For 7 films with (110) faces that contain selenium, we calculated the electron affinity and band gap with PBE, using GPAW. The results are collected in the table that follows. The crystal structures used here had been relaxed beforehand with a different method, PBEsol.

| crystal | crystal structure | film | electron affinity (eV) | band gap (eV) |
|---|---|---|---|---|
| Hg5Te3Se2(110) | – | 12 Å, Se at the surface | 4.7 | 0.29 |
| Sn7Se5S2(110) | C2/m | 8.1 Å | 4.1 | 0.66 |
| GaCuSe2(110) | I-42d | 9.8 Å | 4.0 | 1.10 |
| SnSe(110) | rock salt | 4.2 Å | 3.6 | 1.17 |
| GaAgSe2(110) | I-42d | 8.4 Å | 4.2 | 1.45 |
| GeSe2(110) | I-42d | 6.1 Å | 3.9 | 1.52 |
| AlCuSe2(110) | I-42d | 3.9 Å | 3.0 | 2.55 |

On the whole, the band gap and the electron affinity move in opposite directions: where the band gap is larger, the electron affinity is usually smaller. The tendency does not hold everywhere. Compared with GaCuSe2(110), GaAgSe2(110) has a larger band gap (1.45 eV against 1.10 eV) but a larger electron affinity (4.2 eV against 4.0 eV). Of all the crystals in the table, Hg5Te3Se2(110) has the largest electron affinity, at 4.7 eV, and AlCuSe2(110) has the smallest, at 3.0 eV.